# Computed lattice parameter b and refractive index for crystals of space group P1

For 8 crystals of space group P1, we calculated the lattice parameter b and refractive index with r2SCAN, using the unnamed code, and the results are collected in the table below. The column for mean atomic mass is derived from each formula and does not depend on the calculations.

```
crystal        b (Å)  mean atomic mass (u)  long-wavelength refractive index
In4Se5S       7.2340                  88.6                              2.54
In2Se2S       7.1783                  83.9                              2.49
Cd2SiGeAsP3   5.8027                  61.7                              3.28
Ge3SnSe2S6    6.2738                  57.2                              2.35
TiGe3N4O2     5.6012                  35.4                              2.05
Mg4SiGeSn2N8  5.6200                  34.2                              2.21
ScGaSiGeO7    5.1812                  29.8                              1.86
Si9Ge3N16     7.8561                  24.8                              2.05
```

The values of the refractive index span from 1.86, found for ScGaSiGeO7, to 3.28, found for Cd2SiGeAsP3. In general, the refractive index is higher where the mean atomic mass is higher, although the trend is not strict. The trend does not hold for In4Se5S and Cd2SiGeAsP3. Although the mean atomic mass of In4Se5S, 88.6 u, is higher than that of Cd2SiGeAsP3, 61.7 u, its refractive index is lower, at 2.54 against 3.28.